Crystals of two elements: refractive index, static permittivity, elastic constant C33 and Young's modulus

What follows is a table of 7 crystals of two elements, each given with its refractive index, static permittivity, elastic constant C33 and Young's modulus. None of these figures was measured: they come from calculations with r2SCAN, carried out in the unnamed plane-wave code.

| crystal | structure | long-wavelength refractive index | static relative permittivity | C33 (GPa) | Young's modulus (GPa) |
|---|---|---|---|---|---|
| CdS | P6_3mc | 2.341 | 9.0 | 94.1 | 47 |
| Mg3P2 | P-3m1 | 2.798 | 20.4 | 111.1 | 79 |
| SiO2 | P3_121 | 1.544 | 4.5 | 106.2 | 94 |
| SrO2 | I4/mmm | 1.761 | 12.3 | 134.3 | 124 |
| Lu2O3 | P-3m1 | 2.056 | 19.6 | 204.1 | 135 |
| SnO2 | rutile | 2.029 | 11.2 | 437.8 | 254 |
| GeO2 | rutile | 2.002 | 12.9 | 586.1 | 372 |

Of all the entries, GeO2 shows the highest elastic constant C33 and CdS the lowest: 586.1 GPa against 94.1 GPa. A higher elastic constant C33 usually goes along with a higher Young's modulus, although the pattern is not strict. One departure from the rule concerns Mg3P2 and SiO2. Although Mg3P2 has the higher elastic constant C33 (111.1 GPa, compared with 106.2 GPa), its Young's modulus of 79 GPa is lower than the 94 GPa of SiO2.